**Computed mean nearest-neighbour distance and density of crystals of space group Cmmm**

Here we have 8 crystals of space group Cmmm, and the table gives their mean nearest-neighbour distance and density as we calculate them with BEEF-vdW in VASP.

| crystal | mean nearest-neighbour distance (Å) | density (g/cm³) |
|---|---|---|
| IrW | 2.6893 | 20.242 |
| VIr | 2.5194 | 14.541 |
| KTaO3 | 2.1572 | 6.402 |
| SrCu2O3 | 2.0514 | 5.198 |
| SrNi2O3 | 2.0190 | 5.170 |
| SrCo2O3 | 2.0148 | 5.177 |
| RuWO4 | 1.9799 | 8.568 |
| BaSrO4 | 1.9168 | 4.944 |

The table shows a clear tendency. Crystals whose mean nearest-neighbour distance is larger mostly have a density that is higher too. Not every pair follows it. SrCu2O3 has a mean nearest-neighbour distance of 2.0514 Å and RuWO4 one of 1.9799 Å, but the density of SrCu2O3 is 5.198 g/cm³, which is lower than the 8.568 g/cm³ of RuWO4. We get a mean density of 5.122 g/cm³ for the 4 crystals that contain strontium and 12.438 g/cm³ for all the others. Of all these crystals, BaSrO4 shows the lowest density at 4.944 g/cm³, while IrW reaches 20.242 g/cm³, the highest density here.